# The maximum atomic spin moment and band gap of crystals that contain oxygen

None of the numbers below were measured. The maximum atomic spin moment and band gap of these 6 crystals that contain oxygen were calculated with r2SCAN in the unnamed code. The crystal structures were relaxed beforehand with PBE, a different method from the one used for these values.

```
crystal            max. spin moment of an atom (μB)  band gap (eV)
Li4Co3RuO8 (R-3m)                              0.64          0.201
YTiAl2O6 (P4/mmm)                              1.00          0.000
Sr2RuSnO6 (I4/m)                               1.16          0.357
ZrHfMo2O8 (P2/m)                               1.28          1.568
ZrCo2WO8 (Amm2)                                2.79          1.021
Cr2FeAuO4 (C2/m)                               2.90          0.000
```

In this set, the band gap does not follow the maximum atomic spin moment in any obvious way.